**Table of band gaps for crystals that contain oxygen**

Calculations with evGW0@r2SCAN in VASP 6.6.1 supplied the band gaps shown below for 18 crystals that contain oxygen. Structural relaxation had been carried out earlier with HSE06. Unlike the other columns, the mean atomic mass comes from the formula rather than from the calculations.

```
crystal	band gap (eV)	mean atomic mass (u)
SiO2 (P6_3/mmc)	8.9	20.03
ScInB2O6 (R-3)	6.7	27.74
La2ScInO6 (C2/m)	6.2	53.36
La2ScAlO6 (C2/m)	5.9	44.58
La2ScInO6 (P2_1/c)	5.7	53.36
Y3NbO7 (Cmcm)	5.0	42.87
Ta2O5 (C2/c)	4.9	63.13
YAlO3 (cubic perovskite)	4.9	32.78
Ba2CaTi4PbO12 (Fmm2)	4.5	45.27
Zr2TiSiO8 (Cmm2)	4.4	32.20
Zr2TiGeO8 (Cmm2)	4.3	35.91
SrCaTi2O6 (I-42m)	4.1	31.94
Ba2ZrTiO6 (P4/mmm)	3.9	50.97
Sr2TiPtO6 (I4/m)	3.1	51.42
Ca2TiPtO6 (I4/m)	3.0	41.91
Ca2Ti2S3O3 (Fmm2)	2.5	32.01
InCuSi2O6 (R3)	2.5	33.05
YCuSO (P4/nmm)	2.4	50.13
```

Sorting the crystals by band gap leaves the mean atomic mass without any clear pattern.